For 6 crystals that contain tellurium, we calculated effective hole mass, density and effective electron mass with rev-vdW-DF2 as implemented in CP2K, and the results are collected below.

```
crystal,hole mass (mₑ),density (g/cm³),electron mass (mₑ)
GeBi2Sb2Te7 (P3m1),0.07,6.67,0.12
Ge3SnTe2Se2 (Pm),0.25,5.53,0.24
Hf4TeSe6S (P3m1),0.25,7.32,0.50
Ba3Te2Se (P-6m2),0.39,4.99,0.49
LiZnPTeSe3 (P1),0.61,4.20,0.84
WMo3Te3Se3S2 (Pm),1.15,7.20,0.74
```

The density and the effective hole mass appear to vary independently across this table. The density runs from 4.20 g/cm³ for LiZnPTeSe3 up to 7.32 g/cm³ for Hf4TeSe6S.